The workflow computed maximum zone-centre phonon frequency without LO shift, lattice parameter a and band gap for 13 crystals with the half-Heusler structure. It used PBE as the method and the unnamed code as the program. The results are collected in the following table.

| crystal | max. phonon at Γ, no LO shift (cm⁻¹) | a (Å) | band gap (eV) |
|---|---|---|---|
| CeSO | 309.1 | 6.11 | 1.122 |
| ZrPtSn | 182.6 | 6.41 | 0.970 |
| CeSeO | 216.6 | 6.33 | 0.947 |
| HfPtSn | 165.4 | 6.39 | 0.885 |
| CaMgGe | 217.7 | 6.79 | 0.711 |
| CeTeO | 175.9 | 6.74 | 0.701 |
| TiNiGe | 275.2 | 5.67 | 0.644 |
| NbFeSb | 258.3 | 5.96 | 0.530 |
| VFeSb | 271.9 | 5.79 | 0.343 |
| LiAgO | 236.7 | 5.41 | 0.000 |
| NiSnC | 236.9 | 5.59 | 0.000 |
| LaPtBi | 125.7 | 6.97 | 0.000 |
| NiPtSi | 264.3 | 5.62 | 0.000 |

The data show an inverse tendency. A larger lattice parameter a generally comes with a lower maximum zone-centre phonon frequency without LO shift. Compare CeSO with LiAgO. The lattice parameter a is 6.11 Å for CeSO and 5.41 Å for LiAgO, so it is larger for CeSO. The maximum zone-centre phonon frequency without LO shift is 309.1 cm⁻¹ for CeSO and 236.7 cm⁻¹ for LiAgO, which is higher for CeSO. The lattice parameter a is largest for LaPtBi (6.97 Å) and smallest for LiAgO (5.41 Å).